The following table gives calculated band gap and electron affinity for 10 films with (001) faces. The calculations used PBEsol as implemented in Quantum ESPRESSO.

```
crystal       crystal structure                     film  band gap (eV)  electron affinity (eV)
BeO(001)               P4_2/mnm                    6.7 Å           5.31                     1.6
LiScO2(001)            P4_12_12                    4.9 Å           3.25                     1.7
MgS(001)                      –  10 Å, Mg at the surface           2.90                     2.7
Li2TiF6(001)           P4_2/mnm                   17.8 Å           4.71                     3.6
PbS(001)              rock salt                   14.7 Å           0.68                     3.6
Mg2ZnO3(001)               C2/m                   11.3 Å           1.99                     3.6
Si(001)                 diamond          8.2 Å, H-capped           1.38                     3.8
Sn(001)                 diamond          8.2 Å, H-capped           0.93                     4.0
ZnSnO3(001)                C2/m                   11.8 Å           1.62                     6.2
GeO2(001)                rutile                    8.7 Å           0.69                     6.3
```

GeO2(001) shows the largest electron affinity in the table (6.3 eV), while BeO(001) shows the smallest electron affinity (1.6 eV). A larger band gap tends to go with a smaller electron affinity, although not in every case. ZnSnO3(001) has a larger band gap than PbS(001) (1.62 eV against 0.68 eV), yet its electron affinity is larger, at 6.2 eV against 3.6 eV.